### Crystals that contain oxygen and their calculated mean nearest-neighbour distance and band gap

The table lists the mean nearest-neighbour distance and band gap of 10 crystals that contain oxygen, as calculated with PBEsol in VASP. Mean atomic masses are obtained from the formulas alone and were not calculated.

```
crystal             mean nearest-neighbour distance (Å)  mean atomic mass (u)  band gap (eV)
Zn2CuO3 (I4/mmm)                                  2.111                 40.38            0.0
CoH4Cl2O2 (C2/m)                                  1.348                 18.43            0.2
BaSrZrTiO6 (F-43m)                                2.157                 46.00            2.4
ZrSnO4 (Pmm2)                                     2.078                 45.66            2.1
CdCu4O5 (I-4m2)                                   1.959                 44.66            0.0
V2AlGaO6 (R3)                                     1.905                 29.46            0.0
TiSi3O8 (P3m1)                                    1.630                 21.68            4.3
CdSi2PbO7 (C2)                                    1.736                 44.34            1.3
SrCe2PbO6 (R3)                                    2.287                 67.11            1.9
InAgO (Cmme)                                      2.151                 79.56            0.0
```

The mean atomic mass is mostly higher where the mean nearest-neighbour distance is larger. An exception is formed by Zn2CuO3 and CdCu4O5: the mean nearest-neighbour distance of Zn2CuO3 (2.111 Å) is larger than that of CdCu4O5 (1.959 Å), yet its mean atomic mass (40.38 u) is lower than that of CdCu4O5 (44.66 u). Among the crystals listed, SrCe2PbO6 has the largest mean nearest-neighbour distance, at 2.287 Å, and CoH4Cl2O2 the smallest, at 1.348 Å.

Measured band gaps are usually larger than those calculated with PBEsol.